### Crystals of space group Pmm2: calculated maximum zone-centre phonon frequency without LO shift, minimum direct gap and refractive index

The maximum zone-centre phonon frequency without LO shift, minimum direct gap and refractive index of 8 crystals of space group Pmm2 have been calculated with LDA, using VASP 6.6.1. The results are collected in the following table.

| crystal | max. phonon at Γ, no LO shift (cm⁻¹) | minimum direct gap (eV) | long-wavelength refractive index |
|---|---|---|---|
| BaSrTiSnO6 | 787 | 3.147 | 2.23 |
| BaSrHfTiO6 | 817 | 2.529 | 2.28 |
| CaZr2PbO6 | 774 | 3.268 | 2.28 |
| BaSrZrTiO6 | 806 | 2.473 | 2.29 |
| SrZr2PbO6 | 762 | 3.437 | 2.30 |
| Zr2SnPbO6 | 729 | 1.664 | 2.53 |
| Al4AsP3 | 439 | 1.305 | 2.93 |
| AlGaAsP | 429 | 1.322 | 3.22 |

Where the refractive index is higher, the minimum direct gap is mostly smaller. An exception is found in SrZr2PbO6 and BaSrHfTiO6: the refractive index of SrZr2PbO6 is higher (2.30 against 2.28), yet its minimum direct gap is larger (3.437 eV against 2.529 eV). The 4 crystals that contain strontium have a mean minimum direct gap of 2.896 eV. For the others, the mean is 1.890 eV.